**Calculated band gaps of crystals of four elements**

We calculated the band gaps of 10 crystals of four elements with HSE06, using VASP 6.6.1, and collected the results in the table below. The crystal structures were relaxed beforehand with r2SCAN. The mean atomic mass is set by the formula alone, not by the calculations.

| crystal | structure | band gap (eV) | mean atomic mass (u) |
|---|---|---|---|
| Ba2CoWO6 | Fm-3m | 0.000 | 61.34 |
| Sc2AlInN4 | C2/m | 2.772 | 35.97 |
| Pb4Te2SeS | C2/m | 1.017 | 149.38 |
| Zn3HgTe2S2 | P3m1 | 0.198 | 89.51 |
| BaTi2PbO6 | P4/mmm | 3.121 | 53.63 |
| Ca2TiRuO6 | I4/m | 0.000 | 32.51 |
| In4AgAu3O8 | Imm2 | 1.028 | 80.38 |
| CoNiPdSi6 | P3m1 | 0.000 | 43.62 |
| GaIn2BSb4 | Pm | 0.000 | 99.65 |
| Al2SnPbO6 | R3 | 2.478 | 47.59 |

The 3 crystals that contain lead have a mean band gap of 2.205 eV, the rest one of 0.571 eV. The band gap does not follow the mean atomic mass in any clear way.